Calculated minimum direct gap, effective electron mass and effective hole mass for crystals of space group R-3m

These 10 crystals of space group R-3m are listed with their minimum direct gap, effective electron mass and effective hole mass, which we calculated with r2SCAN+rVV10 in the unnamed plane-wave code.

```
crystal    minimum direct gap (eV)  electron mass (mₑ)  hole mass (mₑ)
Bi2Te3                       0.671                0.12           0.157
HgPbI4                       1.873                0.50           0.892
CdPbI4                       2.682                0.45           1.075
GeBi2Te4                     0.877                0.16           0.152
PbBi2Te4                     0.832                0.14           0.186
Cs2Pb2O3                     1.483                0.32           0.313
GeBiSbTe4                    0.606                0.13           0.125
Cs2Ge2O3                     1.372                0.35           0.282
Cs2Sn2O3                     1.144                0.30           0.238
As2Te2Se                     0.651                0.10           0.253
```

The minimum direct gap spans from GeBiSbTe4, at 0.606 eV, to CdPbI4, at 2.682 eV. As the effective electron mass goes up, the minimum direct gap mostly goes up with it.

Compare HgPbI4 and CdPbI4. The effective electron mass of HgPbI4 is larger (0.50 mₑ against 0.45 mₑ), but its minimum direct gap is smaller (1.873 eV against 2.682 eV). Averaged over the 5 crystals that contain tellurium, the minimum direct gap is 0.727 eV, against 1.711 eV for the rest. Swap one element down the group and the minimum direct gap follows no steady direction: Cs2Ge2O3 1.372 eV, Cs2Sn2O3 1.144 eV, Cs2Pb2O3 1.483 eV.